The maximum atomic spin moments of crystals of four elements as calculated

For 13 crystals of four elements, the following table gives the maximum atomic spin moments. These values come from calculations with SCAN, carried out in VASP. It should be kept in mind that the geometries come from a prior relaxation with PBEsol. Unlike the other columns, the mean atomic mass is not computed from the calculations. It is fixed by the formula alone.

```
crystal             mean atomic mass (u)  max. spin moment of an atom (μB)
HfTiMo2O8 (P2/m)                   45.52                             1.697
Sr2CuSbO6 (Fm-3m)                  45.65                             1.037
LaFeBiO (P4/nmm)                  104.93                             3.007
Mn6GeSnC2 (P4/mmm)                 54.50                             2.690
Fe2NiPtB4 (Pm)                     51.09                             1.893
Mn2Pt2SnSb (R3m)                  123.42                             4.046
HfTi2WO8 (Cmm2)                    48.84                             0.874
MnFeCoPd (P4mm)                    69.03                             3.714
NbCrWN3 (R32)                      61.79                             2.245
Mg2VBiN4 (I-4m2)                   45.57                             1.427
Sr2HgOsO6 (Fm-3m)                  66.21                             1.391
LaZnCo3Ni (P-6m2)                  73.30                             1.550
EuRh2SiAs (Cmcm)                   92.16                             6.545
```

Of all the crystals in the table, EuRh2SiAs has the largest maximum atomic spin moment, at 6.545 μB, whereas HfTi2WO8 has the smallest maximum atomic spin moment, at 0.874 μB. On the whole, the maximum atomic spin moment and the mean atomic mass rise together: where the maximum atomic spin moment is larger, the mean atomic mass is mostly higher too, with some exceptions. Mn6GeSnC2 and LaZnCo3Ni run against this tendency. Mn6GeSnC2 has the larger maximum atomic spin moment (2.690 μB against 1.550 μB), while its mean atomic mass of 54.50 u is lower than the 73.30 u of LaZnCo3Ni.